**Crystals that contain sulfur, calculated Debye temperature and volume per atom**

We calculated the Debye temperature and volume per atom of 12 crystals that contain sulfur with LDA, using the unnamed code. The results are collected in the table.

```
crystal,structure,elastic Debye temperature (K),volume per atom (Å³)
Ba2Se3S,Pc,172.90,29.9
Hg3TeS2,I4/mmm,187.94,22.1
Li3PSe3S,Cm,216.41,20.6
Mg2HgSeS2,Cm,224.12,23.8
Li3PSe2S2,Fmm2,241.97,19.8
In4SeS5,C2,257.54,21.9
Zn4TeSe2S,I-42m,283.53,22.0
GeSnSeS3,C2/m,294.74,21.3
Ge2SeS3,R-3m,308.98,19.3
YNbSiGeS8,I-4m2,383.00,21.0
GeS,rock salt,432.25,18.5
FeRuS4,P2/m,652.40,13.8
```

On the whole, the Debye temperature tended to be lower where the volume per atom was larger. Zn4TeSe2S and Li3PSe3S went against the tendency. The volume per atom was larger for Zn4TeSe2S (22.0 Å³) than for Li3PSe3S (20.6 Å³), while the Debye temperature of Zn4TeSe2S (283.53 K) was higher than that of Li3PSe3S (216.41 K). We saw the same kind of deviation for GeSnSeS3 and Li3PSe2S2. Here GeSnSeS3 showed the larger volume per atom (21.3 Å³, compared with 19.8 Å³ for Li3PSe2S2), but the Debye temperature computed for GeSnSeS3, 294.74 K, was higher than the 241.97 K computed for Li3PSe2S2. At the top of the range for Debye temperature was FeRuS4 with 652.40 K. At the bottom was Ba2Se3S with 172.90 K. Volumes from LDA tend to be slightly smaller than measured ones, which makes the densities slightly too high.